## On the Young's modulus and maximum zone-centre phonon frequency without LO shift of crystals that contain tin

PET-OMat-S calculations in UPET give the Young's modulus and maximum zone-centre phonon frequency without LO shift shown below for 21 crystals that contain tin. The mean atomic mass is taken from the formula rather than computed.

```
crystal                    Young's modulus (GPa)  mean atomic mass (u)  max. phonon at Γ, no LO shift (cm⁻¹)
Ge2Sn3 (P4/mbm)                            31.99                 100.3                                 118.7
ZnSnTe2 (R-3m)                             40.56                 109.8                                 133.5
CuAgSn (half-Heusler)                      55.18                  96.7                                 172.3
NiAg2Sn (P4/nmm)                           50.37                  98.3                                 186.3
Ni3Pt3Sn2 (P-4m2)                         159.42                 124.8                                 205.2
Ni3Cu2AuSn2 (Pm)                           92.30                  92.2                                 216.6
InCu2Sn (P-6m2)                            57.21                  90.2                                 222.0
Fe3Co4Ni2Sn3 (P-3m1)                       67.51                  73.1                                 227.9
Ni3Sn2Sb2 (C2/m)                          103.01                  93.9                                 229.3
Ni3Cu3Sn2 (Pmm2)                          117.65                  75.5                                 232.6
Ni3Sn3Sb (Cm)                             114.37                  93.4                                 240.5
LaNi3Sn2 (P6/mmm)                         117.71                  92.1                                 244.1
Mn6GaSn (P-6m2)                           121.53                  64.8                                 281.7
V3Mn3Sn2 (P-6m2)                          135.18                  69.4                                 300.1
MoSnS4 (Cmmm)                              77.59                  57.1                                 338.2
Mg2SnS3 (P-3m1)                            98.32                  43.9                                 338.2
Co3SiSn3 (Cm)                             106.36                  80.1                                 345.3
Si9Sn (R3m)                               127.00                  37.1                                 494.4
Sc3SnC (Pm-3m)                            189.29                  53.1                                 495.0
SnPbO3 (cubic perovskite)                 200.58                  74.8                                 636.3
SnC4 (R3m)                                172.53                  33.4                                1211.8
```

SnC4 shows the highest maximum zone-centre phonon frequency without LO shift here (1211.8 cm⁻¹), while Ge2Sn3 shows the lowest (118.7 cm⁻¹). Where the mean atomic mass is higher, the maximum zone-centre phonon frequency without LO shift is usually lower. This does not hold for SnPbO3 and Mg2SnS3. Although SnPbO3 has the higher mean atomic mass (74.8 u against 43.9 u), its maximum zone-centre phonon frequency without LO shift of 636.3 cm⁻¹ is higher than the 338.2 cm⁻¹ of Mg2SnS3.